## Calculated density and lattice parameter a of crystals with the rock-salt structure

The density and lattice parameter a of the 6 crystals with the rock-salt structure in the following table are calculated values, obtained with MS1 as implemented in VASP.

| crystal | density (g/cm³) | a (Å) |
|---|---|---|
| MgS | 2.65 | 5.2051 |
| MoP | 7.04 | 4.9283 |
| TaGe | 12.06 | 5.1888 |
| HgO | 12.28 | 4.8933 |
| TaB | 13.35 | 4.5689 |
| TaC | 14.53 | 4.4512 |

The density is highest for TaC, at 14.53 g/cm³, and lowest for MgS, at 2.65 g/cm³. There is a general tendency for the lattice parameter a to be smaller in crystals whose density is higher. The tendency does not hold for every pair. TaGe has the higher density (12.06 g/cm³ against 7.04 g/cm³ for MoP), yet its lattice parameter a of 5.1888 Å is larger than that of MoP, at 4.9283 Å. For the 3 crystals that contain tantalum, the mean density comes to 13.31 g/cm³, and for the others to 7.32 g/cm³.